### Computed shear modulus and maximum zone-centre phonon frequency without LO shift across crystals of four elements

What follows is a table of shear modulus and maximum zone-centre phonon frequency without LO shift for 12 crystals of four elements, computed with PET-OMat-S in UPET 0.3.1. The column for mean atomic mass doesn't depend on the calculations at all, only on the formula.

| crystal | shear modulus (GPa) | max. phonon at Γ, no LO shift (cm⁻¹) | mean atomic mass (u) |
|---|---|---|---|
| Ba2TiMoO6 (Fm-3m) | 89.20 | 722 | 51.45 |
| NbCrMo2N4 (P2/m) | 191.27 | 623 | 49.10 |
| Ga2InBSb4 (Pmm2) | 26.88 | 450 | 94.01 |
| NiPd2IrSi4 (Pm) | 70.14 | 421 | 72.01 |
| TaNbVSi6 (P2) | 126.23 | 417 | 54.81 |
| Ti2W2Si3Ge (Pm) | 72.98 | 408 | 77.54 |
| TiNbSiGe (Cm) | 55.86 | 396 | 60.37 |
| CoPdSiGe (P2_1) | 45.31 | 367 | 66.52 |
| Al2Ga3Sb2As3 (R3m) | 32.41 | 351 | 73.14 |
| AlGaTl4Sb6 (Pm) | 15.99 | 271 | 137.07 |
| Fe2Co2NiPt (Amm2) | 69.81 | 254 | 80.55 |
| Mg3Hg3Te5Se (P3m1) | 13.04 | 253 | 115.97 |

The highest maximum zone-centre phonon frequency without LO shift in the table belongs to Ba2TiMoO6 at 722 cm⁻¹, and the lowest to Mg3Hg3Te5Se at 253 cm⁻¹. Mostly, the crystals with a higher maximum zone-centre phonon frequency without LO shift also show a higher shear modulus. An exception shows up with Ga2InBSb4, whose maximum zone-centre phonon frequency without LO shift of 450 cm⁻¹ is higher than that of Fe2Co2NiPt (254 cm⁻¹). Its shear modulus, 26.88 GPa, is nonetheless lower than the 69.81 GPa of Fe2Co2NiPt. Splitting the table, the 3 crystals that contain titanium average 509 cm⁻¹ in maximum zone-centre phonon frequency without LO shift, and the others 379 cm⁻¹.